**Table of density of states near the Fermi level and net spin moment per atom for films that contain vanadium**

All values in the table were calculated with r2SCAN using the unnamed plane-wave code. They cover the density of states near the Fermi level and net spin moment per atom of 10 films that contain vanadium. The structures used here come from an earlier relaxation with PBEsol.

| crystal | crystal structure | film | DOS within 0.2 eV of the Fermi level (states/eV per atom) | net moment per atom (μB) |
|---|---|---|---|---|
| VMn2CrAs4(010) | – | 12 Å, V at the surface | 0.721 | 1.20 |
| ScVSn2(100) | Pmn2_1 | 4.2 Å | 0.714 | 0.76 |
| VCo6Ge6(10-11) | P6/mmm | 11.2 Å | 0.712 | 0.72 |
| HfVN2(11-20) | P-6m2 | 8.9 Å | 0.524 | 0.36 |
| NbVSe4(001) | P2_1/c | 8.6 Å | 0.394 | 0.20 |
| Ta2Nb3VC3(11-20) | – | 9 Å, V at the surface | 0.430 | 0.19 |
| Hf2V2SeO7(010) | – | 13 Å, Se at the surface | 0.264 | 0.18 |
| HfVSe4(001) | P2_1/c | 11.9 Å | 0.384 | 0.17 |
| Sr2VO4(001) | I4/mmm | 18.8 Å | 0.317 | 0.14 |
| Zr2Ti2VN5(010) | Imm2 | 6.5 Å | 0.469 | 0.10 |

A larger net spin moment per atom mostly goes with a higher density of states near the Fermi level. The trend does not hold for Hf2V2SeO7(010) compared with Zr2Ti2VN5(010). With a net spin moment per atom of 0.18 μB against 0.10 μB, Hf2V2SeO7(010) still has the lower density of states near the Fermi level, 0.264 states/eV per atom against 0.469 states/eV per atom. The net spin moment per atom ranges from 0.10 μB for Zr2Ti2VN5(010) to 1.20 μB for VMn2CrAs4(010).